In this experiment 11 crystals that contain germanium were calculated with LDA in FLEUR MaX-R8.1, and their Fermi velocity and density of states near the Fermi level are set out below. Before these calculations, all structures were relaxed with r2SCAN. Only the mean atomic mass is not a computed value. It is given by the formula of each crystal. It should be borne in mind that these calculations say nothing about whether every crystal listed can be synthesised. Some are known only on paper.

```
crystal	mean Fermi velocity (×10⁵ m/s)	mean atomic mass (u)	DOS within 0.2 eV of the Fermi level (states/eV per atom)
ZrMoSiGe (Pmmm)	5.307	71.97	0.577
MnCoRhGe (F-43m)	4.654	72.35	0.375
NbGe2 (I4/mmm)	6.754	79.39	0.320
YGe (Cmcm)	4.432	80.77	0.523
InCuGe (half-Heusler)	9.082	83.67	0.276
CuGeTeSe (P4/mmm)	6.073	85.69	0.482
RhGe (zinc blende)	8.268	87.77	0.397
MnCoPtGe (F-43m)	2.520	95.40	1.056
MnCoAuGe (F-43m)	2.949	95.87	0.985
TaGe (rock salt)	5.789	126.79	0.639
InAuGe (half-Heusler)	8.982	128.14	0.381
```

On the whole, the Fermi velocity is lower where the density of states near the Fermi level is higher. The tendency fails for CuGeTeSe relative to MnCoRhGe: the density of states near the Fermi level is higher for CuGeTeSe (0.482 states/eV per atom, as against 0.375 states/eV per atom), whereas the Fermi velocity is higher (6.073 ×10⁵ m/s, as against 4.654 ×10⁵ m/s).